**Data brief: work function and mean nearest-neighbour distance of films with (10-10) faces**

For 9 films with (10-10) faces, the work function and mean nearest-neighbour distance were calculated with PBEsol using GPAW. The results are tabulated below.

\begin{tabular}{lrrrr}
\hline
crystal & crystal structure & film & work function (eV) & mean nearest-neighbour distance (Å) \\
\hline
Cu(10-10) & hcp & 13.1 Å & 4.8 & 2.49 \\
Al5Mo(10-10) & P6\_322 & 8.5 Å & 4.2 & 2.67 \\
Sc(10-10) & hcp & 11.4 Å & 3.6 & 3.11 \\
TiTa2C3(10-10) & P-3m1 & 10.8 Å & 4.4 & 2.08 \\
Cs5Na2Y7(10-10) & – & 8 Å, Na at the surface & 2.2 & 3.51 \\
ZnInNiSn(10-10) & – & 7 Å, In at the surface & 3.9 & 2.51 \\
MoC(10-10) & NiAs type & 10.0 Å & 4.6 & 2.13 \\
Al(10-10) & hcp & 19.7 Å & 4.1 & 2.82 \\
NiBi(10-10) & NiAs type & 14.2 Å & 4.2 & 2.61 \\
\hline
\end{tabular}

Where the work function was larger, the mean nearest-neighbour distance was usually smaller. Cu(10-10) (work function 4.8 eV, mean nearest-neighbour distance 2.49 Å) and TiTa2C3(10-10) (work function 4.4 eV, mean nearest-neighbour distance 2.08 Å) did not fit: the crystal with the larger work function had the larger mean nearest-neighbour distance. The comparison of Al5Mo(10-10) with ZnInNiSn(10-10) also went against the tendency: with the larger work function of the two (4.2 eV against 3.9 eV), Al5Mo(10-10) still had the larger mean nearest-neighbour distance (2.67 Å against 2.51 Å).